Each row is one of 13 crystals of space group Amm2. The columns hold the Young's modulus, Poisson's ratio and transverse speed of sound. We calculated them in MACE with MACE-MPA-0.

```
crystal        Young's modulus (GPa)  Poisson's ratio  transverse speed of sound (km/s)
Ni2PdPt3Si3                    95.11             0.40                              1.69
Mn2Cu4PtSnS8                   47.46             0.39                              1.86
ScTaGe2O6                      82.99             0.35                              2.34
Ni2PdPtRu2Si3                 196.69             0.34                              2.70
Ta2Co5Ir                      277.33             0.32                              2.76
YTi2CoH6                      119.54             0.32                              3.06
ScHf5FeSb2                    119.49             0.31                              2.03
GaIn3SbAs3                     52.73             0.31                              1.95
Co9Cu                         220.99             0.30                              3.07
TiAl4Co                       149.22             0.29                              3.76
AlGa3Sb2As2                    71.36             0.28                              2.39
Sc5HfFeSb2                    105.39             0.27                              2.63
Ga3BP3N                        91.79             0.27                              2.92
```

In most cases a higher Young's modulus goes with a higher transverse speed of sound. Compare Ni2PdPt3Si3 with AlGa3Sb2As2. The Young's modulus is 95.11 GPa for Ni2PdPt3Si3 and 71.36 GPa for AlGa3Sb2As2. By the tendency, you would expect the opposite of what we find: the transverse speed of sound of Ni2PdPt3Si3 is lower, 1.69 km/s against 2.39 km/s. The mean transverse speed of sound is 3.16 km/s for the 4 crystals that contain cobalt. It is 2.28 km/s for all the others.